# Band gaps of crystals that contain oxygen

The table lists the band gaps of 16 crystals that contain oxygen, calculated with evGW0@PBEsol in VASP 6.6.1. Structures were not relaxed with the method used here but earlier, with r2SCAN. The mean atomic mass is not a result of the calculations. It follows directly from the formula.

\begin{tabular}{lrr}
\hline
crystal & band gap (eV) & mean atomic mass (u) \\
\hline
MgO (rock salt) & 7.7 & 20.2 \\
BaWO4 (I4\_1/a) & 7.4 & 64.2 \\
HfO2 (P4\_2/nmc) & 6.5 & 70.2 \\
CaO (rock salt) & 6.4 & 28.0 \\
BaGaBO4 (Pnma) & 5.8 & 40.3 \\
SrO (rock salt) & 5.3 & 51.8 \\
MgO (CsCl type) & 5.0 & 20.2 \\
HfSnO4 (I4\_1/a) & 4.9 & 60.2 \\
Ba2SrO3 (Cmcm) & 4.1 & 68.4 \\
BaO (NiAs type) & 3.8 & 76.7 \\
K2BiSbO4 (C2) & 3.1 & 59.1 \\
Cd2BiSbO6 (R3) & 2.8 & 65.2 \\
ZrTiPb2O6 (P4/mmm) & 2.6 & 64.9 \\
V2MoO8 (Cmm2) & 2.4 & 29.6 \\
SnO2 (P4\_2/nmc) & 2.4 & 50.2 \\
MgSn2O3 (P3m1) & 2.3 & 51.6 \\
\hline
\end{tabular}

Of all the crystals listed, MgO (rock salt) has the largest band gap (7.7 eV) and MgSn2O3 the smallest (2.3 eV). In this table, no clear link between the mean atomic mass and the band gap can be seen.